Listed below are 6 crystals that contain carbon with their mean nearest-neighbour distance and band gap. All values were calculated with PBE, using GPAW.

| crystal | structure | mean nearest-neighbour distance (Å) | band gap (eV) |
|---|---|---|---|
| Si3Ge5C2 | Cm | 2.15 | 0.0 |
| GeC | wurtzite | 2.00 | 2.3 |
| MgScInC2 | P-4m2 | 2.30 | 0.6 |
| SiGePb2C4 | P-42m | 2.04 | 0.7 |
| Si4SnC5 | I-4m2 | 1.94 | 1.1 |
| HfAl4C4 | P-3m1 | 2.05 | 0.0 |

On the whole, the mean nearest-neighbour distance is smaller where the band gap is larger. MgScInC2 and HfAl4C4 are an exception. The band gap of MgScInC2, 0.6 eV, exceeds that of HfAl4C4, 0.0 eV, yet the mean nearest-neighbour distance of MgScInC2 is larger: 2.30 Å against 2.05 Å.